Density and Grüneisen parameter of crystals of space group Fm-3m

The values below are calculated with PET-OMAD-S in UPET and cover the density and Grüneisen parameter of 10 crystals of space group Fm-3m.

\begin{tabular}{lrr}
\hline
crystal & density (g/cm³) & Grüneisen parameter at 300 K \\
\hline
Ta3Au & 17.754 & 2.2 \\
CrW3 & 17.038 & 1.8 \\
Ta3Mo & 15.658 & 1.9 \\
Cu6AuPt & 12.817 & 2.5 \\
V3Mo & 7.667 & 1.6 \\
LaYSn6 & 7.537 & 1.9 \\
VCr3 & 7.489 & 1.7 \\
Sc6In2CN & 4.920 & 1.2 \\
Sr2RuH6 & 4.413 & 1.4 \\
LiScAl6 & 2.677 & 1.5 \\
\hline
\end{tabular}

Of all crystals listed, Cu6AuPt shows the largest Grüneisen parameter, at 2.5, while Sc6In2CN shows the smallest, at 1.2. Crystals with a larger Grüneisen parameter tend to have a higher density as well, although the trend is not strict. Cu6AuPt departs from this trend: its Grüneisen parameter is larger than that of CrW3 (2.5 against 1.8), yet its density is lower (12.817 g/cm³ against 17.038 g/cm³).